Here I collect 15 crystals of space group C2/c together with their volume per atom and shear modulus. All values come from my own MACE-MPA-0 calculations in MACE 0.3.16.

| crystal | volume per atom (Å³) | shear modulus (GPa) |
|---|---|---|
| Sr2MgPd2 | 26.4 | 20 |
| NiPd3 | 14.4 | 57 |
| Hf2CrN3 | 10.8 | 97 |
| Ta3NbC4 | 11.3 | 208 |
| Ti3CN2 | 9.7 | 206 |
| YScSi2O7 | 12.7 | 61 |
| SrCa2Te3 | 34.5 | 23 |
| CoCu3 | 11.7 | 57 |
| ScGaO3 | 13.1 | 42 |
| LaNbS4 | 23.8 | 22 |
| PtP2 | 17.0 | 84 |
| Co4B3 | 8.3 | 105 |
| HfSi2O6 | 13.0 | 55 |
| TaP4 | 17.1 | 52 |
| AlCuSi2O6 | 14.4 | 27 |

If we sort the table by shear modulus, Sr2MgPd2 comes at one end with 20 GPa and Ta3NbC4 at the other with 208 GPa. Where the shear modulus is higher, the volume per atom is mostly smaller. Not every pair fits. For PtP2 and HfSi2O6 the shear modulus is 84 GPa and 55 GPa, the volume per atom 17.0 Å³ and 13.0 Å³, so PtP2 has the larger volume per atom in spite of its higher shear modulus.